Crystals of four elements: densities of states near the Fermi level

Using PySCF with PW91, the densities of states near the Fermi level were calculated for 10 crystals of four elements, and the results are collected below. The structures used here are those obtained from an earlier relaxation with PBEsol. Unlike the other columns, the mean atomic mass is determined by the formula alone.

| crystal | DOS within 0.2 eV of the Fermi level (states/eV per atom) | mean atomic mass (u) |
|---|---|---|
| Sr2ZrNbO6 (P4/mmm) | 0.21 | 46 |
| HfTiCN (P4/mmm) | 0.28 | 63 |
| TiTaCN (P4/mmm) | 0.34 | 64 |
| TiWCN (P4/mmm) | 0.45 | 64 |
| Nb2V2SiGe (P4mm) | 0.52 | 65 |
| AlGa3Sb2P2 (P3m1) | 0.05 | 68 |
| CaGaAgSb2 (P3m1) | 0.28 | 92 |
| Hf2V2SiGe (P4mm) | 0.43 | 93 |
| Mn3Ni2PtSb3 (P3m1) | 0.25 | 94 |
| Bi2I2NCl (P-4m2) | 0.30 | 120 |

The density of states near the Fermi level ranges from 0.05 states/eV per atom for AlGa3Sb2P2 to 0.52 states/eV per atom for Nb2V2SiGe. The density of states near the Fermi level and the mean atomic mass of these crystals do not appear to be related in any systematic way. Separating the table into the 3 crystals that contain antimony and the rest gives mean values of density of states near the Fermi level of 0.19 states/eV per atom and 0.36 states/eV per atom, respectively.